For 8 films with (100) faces that contain carbon, the table gives the work function, maximum atomic spin moment and density of states near the Fermi level as obtained from PBE calculations carried out with VASP.

```
crystal         crystal structure                    film  work function (eV)  max. spin moment of an atom (μB)  DOS within 0.2 eV of the Fermi level (states/eV per atom)
SrCo2SeC(100)                I4mm                   5.4 Å                 3.4                              0.27                                                      0.627
NbCr3C4(100)                 C2/m                   4.8 Å                 3.8                              1.34                                                      0.615
TiTa3NbC5(100)                  –  9 Å, Ti at the surface                 4.0                              0.23                                                      0.366
Fe3C(100)                    Pnma                   7.5 Å                 4.1                              2.69                                                      0.915
Fe7Ru2C3(100)                   –  8 Å, Ru at the surface                 4.2                              2.76                                                      0.921
Fe7Co2C3(100)                   –  8 Å, Co at the surface                 4.3                              2.77                                                      0.904
CrTeC(100)                 Pmn2_1                   8.5 Å                 4.5                              2.25                                                      0.380
Fe7Os2C3(100)                   –  8 Å, Os at the surface                 5.2                              2.57                                                      0.968
```

The maximum atomic spin moment and the density of states near the Fermi level go roughly hand in hand: a larger maximum atomic spin moment usually comes with a higher density of states near the Fermi level. The trend does not hold for Fe7Co2C3(100) and Fe7Os2C3(100). With 2.77 μB, Fe7Co2C3(100) has the larger maximum atomic spin moment (against 2.57 μB for Fe7Os2C3(100)), but its density of states near the Fermi level is lower: 0.904 states/eV per atom against 0.968 states/eV per atom.

Of the crystals listed, Fe7Co2C3(100) has the largest maximum atomic spin moment, 2.77 μB, and TiTa3NbC5(100) the smallest, 0.23 μB. Taking the 4 crystals that contain iron as one group and the rest as another, the mean maximum atomic spin moment comes to 2.70 μB and 1.02 μB.